# Calculated effective electron mass, density, formation energy and volume per atom of crystals of three elements

The following table gives 7 crystals of three elements together with their effective electron mass, density, formation energy and volume per atom, as obtained from PBE+D3(BJ) calculations run in GPAW.

```
crystal   structure  electron mass (mₑ)  density (g/cm³)  formation energy (eV/atom)  volume per atom (Å³)
TaSbCl8          P2                 2.2              3.4                       -1.26                 28.63
LiAlI4       I4_1md                 0.4              4.1                       -1.04                 36.36
MoAsF           R3m                 0.8              6.6                       -0.82                 15.96
In8Se5S3       P3m1                 0.1              5.3                       -0.53                 27.83
GaIn3Se4         Pm                 0.1              5.4                       -0.50                 27.89
Sn3Se4S2        P-1                 0.3              5.5                       -0.43                 24.49
In2PBr       Pmn2_1                 0.3              4.8                       -0.33                 29.16
```

The density ranges from 3.4 g/cm³ for TaSbCl8 up to 6.6 g/cm³ for MoAsF. If you sort the table by volume per atom, you will find that a larger volume per atom generally means a lower density. LiAlI4 and TaSbCl8 are an example that does not fit. Although the volume per atom of LiAlI4 is larger (36.36 Å³, versus 28.63 Å³ for TaSbCl8), its density is higher (4.1 g/cm³, versus 3.4 g/cm³). The higher density of LiAlI4 compared with TaSbCl8 comes from its heavier atoms, with a mean atomic mass of 90 u against 59 u. This is enough to overcome the larger volume per atom of LiAlI4, because density is simply mass per atom divided by volume per atom. The volume per atom of TaSbCl8, 28.63 Å³, is close to the 29.16 Å³ of In2PBr, but the two crystals are clearly apart in density, with 3.4 g/cm³ and 4.8 g/cm³.